### Crystals that contain indium, calculated elastic constant C33, elastic constant C44 and effective electron mass

7 crystals that contain indium. Columns: elastic constant C33, elastic constant C44 and effective electron mass. Values calculated with PBEsol, run in VASP.

```
crystal              C33 (GPa)  C44 (GPa)  electron mass (mₑ)
Al2InAs3 (I-4m2)          95.0       44.5               0.070
AlInAs2 (P3m1)           128.2       25.5               0.045
YInCd2O5 (P6_3/mmc)      185.3       26.1               0.215
LaIn2N3 (P-3m1)          262.8       62.9               0.135
AlIn2N3 (P3m1)           311.6       52.8               0.057
LaAlInN3 (P3m1)          327.6       46.4               0.462
GaIn2Cu3O6 (P-3m1)       385.1       20.8               0.473
```

In most rows a higher elastic constant C33 goes with a larger effective electron mass. Counterexample: elastic constant C33 of AlIn2N3 is higher than that of YInCd2O5 (311.6 GPa, 185.3 GPa), yet the effective electron mass of AlIn2N3 is smaller (0.057 mₑ, 0.215 mₑ). The largest effective electron mass belongs to GaIn2Cu3O6 (0.473 mₑ) and the smallest to AlInAs2 (0.045 mₑ).

Not all of these crystals are necessarily makeable. This type of calculation does not decide that, and some exist only on paper.